### Debye temperature, band gap and longitudinal speed of sound for a set of crystals that contain tellurium

For 10 crystals that contain tellurium, the Debye temperature, band gap and longitudinal speed of sound were calculated with r2SCAN using VASP, and the results are collected in the following table.

| crystal | structure | elastic Debye temperature (K) | band gap (eV) | longitudinal speed of sound (km/s) |
|---|---|---|---|---|
| HgPbTe2 | P4/mmm | 142.26 | 0.0 | 2.72 |
| MgHg2Te2Se | P3m1 | 150.18 | 0.0 | 3.04 |
| Pb4Te3Se | Pm-3m | 188.64 | 0.4 | 3.19 |
| CdTe | rock salt | 195.08 | 0.0 | 3.45 |
| In3AgP2Te2 | P-4m2 | 212.52 | 0.3 | 3.87 |
| Rh3Pb2Te2 | R-3m | 230.80 | 0.0 | 3.55 |
| IrSbTe | P2_13 | 333.67 | 0.9 | 4.80 |
| Hf2TeN2 | P-3m1 | 358.84 | 0.0 | 4.96 |
| CaTeO4 | I4_1/a | 410.58 | 2.9 | 5.41 |
| GaBiTeO6 | P312 | 437.93 | 2.8 | 5.81 |

Where the longitudinal speed of sound is higher, the band gap is mostly larger too. Against this trend, Hf2TeN2 has a higher longitudinal speed of sound than Pb4Te3Se (4.96 km/s and 3.19 km/s), but a band gap that is smaller, 0.0 eV as opposed to 0.4 eV.